## Calculated minimum direct gap and effective electron mass for crystals of space group I-42m

We calculated the minimum direct gap and effective electron mass for 15 crystals of space group I-42m, using PBE in VASP, and collected the results in the table that follows.

\begin{tabular}{lrr}
\hline
crystal & minimum direct gap (eV) & electron mass (mₑ) \\
\hline
K3NbO8 & 2.938 & 2.48 \\
Rb3NbO8 & 2.966 & 2.22 \\
NaMn2InS4 & 1.849 & 1.75 \\
NaLaHf2O6 & 4.044 & 1.53 \\
LaScAl2O6 & 3.058 & 1.41 \\
NaLaZr2O6 & 3.750 & 1.23 \\
CaZrAl2O6 & 2.751 & 1.19 \\
Li3PS4 & 2.796 & 1.14 \\
KLi2PS4 & 2.474 & 0.66 \\
BaSrHf2O6 & 3.853 & 0.61 \\
RbZr2InO6 & 1.665 & 0.45 \\
Zr2GeSnO8 & 2.436 & 0.41 \\
Hf2InAgO6 & 1.073 & 0.29 \\
NaAg2SbS4 & 0.727 & 0.17 \\
LiZn2InSe4 & 1.360 & 0.14 \\
\hline
\end{tabular}

- If you run down the column, NaLaHf2O6 has the largest minimum direct gap at 4.044 eV, and NaAg2SbS4 has the smallest at 0.727 eV.
- There is a tendency here: where the effective electron mass is larger, the minimum direct gap is usually larger too.
- An exception is NaMn2InS4: its effective electron mass is larger than that of BaSrHf2O6 (1.75 mₑ against 0.61 mₑ), yet its minimum direct gap is smaller (1.849 eV against 3.853 eV).
- The mean minimum direct gap is 1.487 eV for the 4 crystals that contain indium and 2.890 eV for all the rest.